### Calculated minimum optical phonon frequency, elastic constant C12 and elastic constant C13 for crystals of three elements

Listed here are 15 crystals of three elements, each with its minimum optical phonon frequency, elastic constant C12 and elastic constant C13 as calculated in UPET at the PET-MAD-S 1.6 level.

| crystal | structure | min. optical phonon at Γ (cm⁻¹) | C12 (GPa) | C13 (GPa) |
|---|---|---|---|---|
| Ta5VN6 | P-6 | 157 | 218.4 | 111.40 |
| Al5RhW2 | P4/mmm | 59 | 154.3 | 95.82 |
| TaAlRu2 | P4/mmm | 141 | 135.0 | 93.91 |
| Cu2TeS | I-42d | 69 | 77.2 | 72.28 |
| ScBSe3 | I-4m2 | 42 | 70.5 | 30.12 |
| Pt2Bi3Sb | R-3 | 44 | 68.8 | 69.85 |
| Pt4Pb7Sb | R3 | 16 | 68.8 | 64.41 |
| ReWS6 | P4/mmm | −126 | 62.2 | 54.64 |
| LiAg4Sb2 | R-3m | 28 | 55.7 | 23.41 |
| HfSi5Ge6 | P3m1 | 11 | 51.9 | 49.39 |
| NaInBr4 | R-3m | −92 | 41.2 | 19.00 |
| AgSn2As2 | R-3m | 48 | 40.6 | 33.04 |
| MgPb3S4 | R-3m | 38 | 40.2 | 46.26 |
| HfSiGe2 | R3m | 33 | 39.2 | 56.76 |
| NaAsTe2 | P4/mbm | −138 | 15.2 | 9.69 |

As a rule of thumb for this table, a higher elastic constant C13 goes along with a higher elastic constant C12, though not in every case. The tendency does not hold for HfSiGe2 and ScBSe3. Although the elastic constant C13 of HfSiGe2 is higher (56.76 GPa against 30.12 GPa), its elastic constant C12 is lower than that of ScBSe3 (39.2 GPa against 70.5 GPa). The elastic constant C13 ranges from 9.69 GPa for NaAsTe2 up to 111.40 GPa for Ta5VN6.

Where the table gives a negative phonon frequency, the value is really imaginary, and this tells us that the structure as written is not stable.